Results for crystals of space group Fmmm: formation energy and mean nearest-neighbour distance

This memo covers 10 crystals of space group Fmmm. For each one the table gives formation energy and mean nearest-neighbour distance, as calculated with PBE in GPAW 26.7.0.

| crystal | formation energy (eV/atom) | mean nearest-neighbour distance (Å) |
|---|---|---|
| TiTa2Al9 | −0.352 | 2.7154 |
| AlInCu | −0.008 | 2.6787 |
| Ti2VSi6 | −0.366 | 2.6031 |
| AlCuRh | −0.186 | 2.5234 |
| CsAuIBr2 | −0.951 | 2.8782 |
| AlCuIr | −0.066 | 2.5212 |
| InTlAsI | −0.198 | 2.9825 |
| AlCuSn | 0.036 | 2.7160 |
| ZrTi2Sn2Pb2 | 0.008 | 2.9569 |
| GaInTeSe | −0.389 | 2.7352 |

There is no obvious pattern connecting formation energy with mean nearest-neighbour distance in the table. Averaged over the 4 crystals that contain copper, the formation energy is −0.056 eV/atom. The others average −0.375 eV/atom. The formation energy is highest for AlCuSn, at 0.036 eV/atom, and lowest for CsAuIBr2, at −0.951 eV/atom.